### Films that contain zirconium: minimum direct gap and ionisation energy

Calculated with PBE in CP2K 2026.2: minimum direct gap and ionisation energy of 10 films that contain zirconium. Structures come from an earlier relaxation with PBEsol.

\begin{tabular}{lrrrr}
\hline
crystal & crystal structure & film & minimum direct gap (eV) & ionisation energy (eV) \\
\hline
Zr5Ti5Se2O18(100) & – & 10 Å, Se at the surface & 2.10 & 6.973 \\
CaSc2ZrO6(010) & P2\_1/c & 7.7 Å & 3.79 & 6.229 \\
Zr5Ti5S2O18(100) & – & 10 Å, S at the surface & 2.34 & 7.299 \\
Li2ZrN2(10-11) & P-3m1 & 5.0 Å & 1.86 & 2.814 \\
ZrS2(001) & P2\_1/c & 12.4 Å & 1.17 & 5.516 \\
ZrHfO4(010) & P2\_1/m & 5.4 Å & 3.17 & 5.858 \\
ZrO2(100) & – & 10 Å, O at the surface & 3.61 & 7.363 \\
Cs2ZrI6(111) & Fm-3m & 20.0 Å & 1.78 & 5.396 \\
ZrSiC2(10-10) & P6\_3mc & 14.2 Å & 0.40 & 3.193 \\
ZrSeO(001) & P2\_13 & 5.8 Å & 1.89 & 5.282 \\
\hline
\end{tabular}

Of all entries, ZrO2(100) shows the highest ionisation energy (7.363 eV) and Li2ZrN2(10-11) the lowest (2.814 eV). The table shows a tendency: a larger minimum direct gap goes mostly with a higher ionisation energy.

The tendency does not always hold. For CaSc2ZrO6(010), the minimum direct gap is larger than for Zr5Ti5S2O18(100) (3.79 eV against 2.34 eV), and still its ionisation energy is lower (6.229 eV against 7.299 eV). Likewise, Li2ZrN2(10-11) does not follow the rule when set against ZrS2(001). Its minimum direct gap is larger (1.86 eV against 1.17 eV), but its ionisation energy is lower (2.814 eV against 5.516 eV). Averaged over the 6 crystals that contain oxygen, the ionisation energy comes to 6.501 eV. Over the others it comes to 4.230 eV. With minimum direct gap values of 1.86 eV and 1.89 eV, Li2ZrN2(10-11) and ZrSeO(001) are almost alike. In ionisation energy they are not: 2.814 eV against 5.282 eV.